Every value in the table below is a calculated one: GPAW 26.7.0 was used with PBEsol+D3(BJ) to obtain the minimum direct gap, electron affinity and ionisation energy of 10 sheets that contain tellurium. Before these calculations, the structures had been relaxed with another method, PBE+D3(BJ).

| crystal | form | minimum direct gap (eV) | electron affinity (eV) | ionisation energy (eV) |
|---|---|---|---|---|
| TeO2 | single layer | 2.541 | 3.140 | 5.622 |
| GaTe | single layer | 1.898 | 3.593 | 5.099 |
| Sb2Te3 | single layer | 0.996 | 4.005 | 4.790 |
| InCuTe2 | single layer | 0.867 | 3.616 | 4.484 |
| Bi2TeSe2 | 3 layers | 0.617 | 4.666 | 5.283 |
| Bi2Te3 | 2 layers | 0.604 | 4.289 | 4.869 |
| Bi4Sb2Te9 | 2 layers | 0.527 | 4.246 | 4.745 |
| Sb2Te2O | 2 layers | 0.418 | 3.990 | 4.396 |
| BiSb3Te6 | 3 layers | 0.279 | 4.447 | 4.721 |
| Sb2Te2Se | 3 layers | 0.234 | 4.511 | 4.732 |

A larger minimum direct gap and a smaller electron affinity tend to go together in these crystals, even if not every crystal fits the pattern. One exception is worth pointing out: Bi2TeSe2 has a larger minimum direct gap than Sb2Te2O (0.617 eV against 0.418 eV), but its electron affinity is larger, 4.666 eV compared with 3.990 eV.